Data on change in volume per atom and distance to the site's neighbours for point defects in crystals that contain oxygen

Calculations with PBEsol in the unnamed code give the change in volume per atom and distance to the site's neighbours of 13 point defects in crystals that contain oxygen, collected in the table.

```
crystal	crystal structure	defect	change in volume (%)	mean distance to neighbours (Å)
Ti4O5	I4/m	Cd-doped, cell of 36 atoms	2.31	2.202
Al2CoO4	spinel	Ag-doped, cell of 56 atoms	1.34	2.130
Ga2O3	C2/m	Zr-doped, cell of 30 atoms	4.33	1.963
Zn3TeO6	R3	16.7% Fe	0.97	2.060
HgSO4	Pmn2_1	12.5% In	0.33	2.160
Al2In2S5O	C2	12.5% Sn	0.69	2.616
RuO2	Pa-3	12.5% Bi	6.17	2.238
HfNb3O6	R-3	Zr-doped, cell of 40 atoms	0.13	2.100
PbO2	rutile	12.5% C	4.29	2.282
KNbO3	P4mm	Ba-doped, cell of 40 atoms	-0.34	2.805
TiSiO4	C2	4.17% N	0.36	1.786
Co2CuBiO4	C2/m	Pd-doped, cell of 32 atoms	0.33	2.196
BaRu2O6	P-31m	16.7% Cl	7.23	2.471
```

The change in volume per atom varies without a discernible dependence on the distance to the site's neighbours. Ba-doped KNbO3 has the largest distance to the site's neighbours in the table at 2.805 Å, while TiSiO4 with 4.17% N has the smallest at 1.786 Å. Cd-doped Ti4O5 (distance to the site's neighbours 2.202 Å, change in volume per atom 2.31 %) and RuO2 with 12.5% Bi (distance to the site's neighbours 2.238 Å, change in volume per atom 6.17 %) match in distance to the site's neighbours but not in change in volume per atom.